Calculated lattice parameter c, volume per atom and minimum direct gap across crystals of space group Pmm2

We calculated the lattice parameter c, volume per atom and minimum direct gap of 16 crystals of space group Pmm2. The method was rev-vdW-DF2, and the program was Quantum ESPRESSO 7.5. The results fill the table below.

```
crystal     c (Å)  volume per atom (Å³)  minimum direct gap (eV)
WMo3S8      5.489                  17.9                      1.5
AlB3As2N2   5.501                  13.7                      1.0
AlB7P8      5.794                  16.9                      0.6
Sn4Se3S     4.254                  26.8                      0.4
Al2B2AsN3   5.830                  12.2                      1.4
NbReW2Se8   5.738                  20.8                      1.0
WMo3Se8     5.721                  20.6                      1.1
Ga2B2PN3    5.339                  13.6                      1.5
Al3B5P8     6.141                  18.5                      1.0
W3MoTe2Se6  5.818                  21.9                      0.8
AlBP2       6.364                  19.1                      0.8
NbReW2Te8   6.158                  25.9                      0.6
AlBAs2      6.641                  21.7                      0.8
GaBN2       5.081                  11.4                      2.2
Al3B5As8    6.427                  21.1                      0.9
NbReW2S8    5.513                  18.1                      1.3
```

GaBN2 has the largest minimum direct gap in the table, at 2.2 eV. Sn4Se3S has the smallest, at 0.4 eV. There is a clear trend. A larger minimum direct gap tends to come with a smaller volume per atom. A few crystals may break it. Not every crystal fits. NbReW2Se8 has a larger minimum direct gap than AlB7P8, 1.0 eV against 0.6 eV. Yet its volume per atom is larger, 20.8 Å³ against 16.9 Å³. NbReW2S8 and AlB3As2N2 also go against the trend. NbReW2S8 has the larger minimum direct gap, 1.3 eV against 1.0 eV. Yet its volume per atom is larger, at 18.1 Å³ against 13.7 Å³. Look at NbReW2S8 1.3 eV, NbReW2Se8 1.0 eV, NbReW2Te8 0.6 eV. Only one element changes, down a single group, and the minimum direct gap goes down every time. Group the crystals by whether they contain nitrogen. The 4 that do have a mean minimum direct gap of 1.5 eV. The others have 0.9 eV.